## Zinc-doped crystals: calculated distance to the site's neighbours, change in volume per atom, maximum gap near the Fermi level and substitution energy

Listed below are 10 zinc-doped crystals, each with its distance to the site's neighbours, change in volume per atom, maximum gap near the Fermi level and substitution energy as calculated with PBEsol in the unnamed plane-wave code.

| crystal | crystal structure | defect | mean distance to neighbours (Å) | change in volume (%) | max. gap near the Fermi level (eV) | substitution energy (eV) |
|---|---|---|---|---|---|---|
| MgCd5Te6 | P3m1 | Zn-doped, cell of 36 atoms | 2.6548 | −1.135 | 0.9 | 0.03 |
| GaAgSe2 | I-42d | Zn-doped, cell of 40 atoms | 2.4301 | −0.347 | 0.3 | 0.56 |
| Al8SbAs7 | C2 | Zn-doped, cell of 32 atoms | 2.4743 | −0.284 | 1.1 | 1.07 |
| GaAlAs2 | Cm | Zn-doped, cell of 36 atoms | 2.4285 | −0.202 | 1.0 | 0.87 |
| PbTe | rock salt | Zn-doped, cell of 32 atoms | 3.1451 | −0.051 | 0.6 | 0.73 |
| Cu2O | Pn-3m | Zn-doped, cell of 48 atoms | 1.9205 | 0.721 | 0.4 | 0.21 |
| AlAgO2 | Pna2_1 | Zn-doped, cell of 32 atoms | 1.9419 | 0.795 | 0.6 | 5.48 |
| Al2O3 | R3m | Zn-doped, cell of 35 atoms | 2.1082 | 1.014 | 3.9 | 5.38 |
| NbAlO4 | Pbcn | Zn-doped, cell of 48 atoms | 2.0307 | 1.175 | 2.8 | 6.02 |
| Sr2NbAlO6 | Fm-3m | Zn-doped, cell of 40 atoms | 1.9875 | 1.327 | 2.9 | 6.25 |

As a rule, the substitution energy tends to be higher where the change in volume per atom is larger. An exception appears with Zn-doped Cu2O and Zn-doped Al8SbAs7. Although Zn-doped Cu2O has the larger change in volume per atom (0.721 % against −0.284 %), its substitution energy of 0.21 eV is lower than the 1.07 eV of Zn-doped Al8SbAs7. Only neutral defects are treated, and their energies are for atoms exchanged with the pure elements.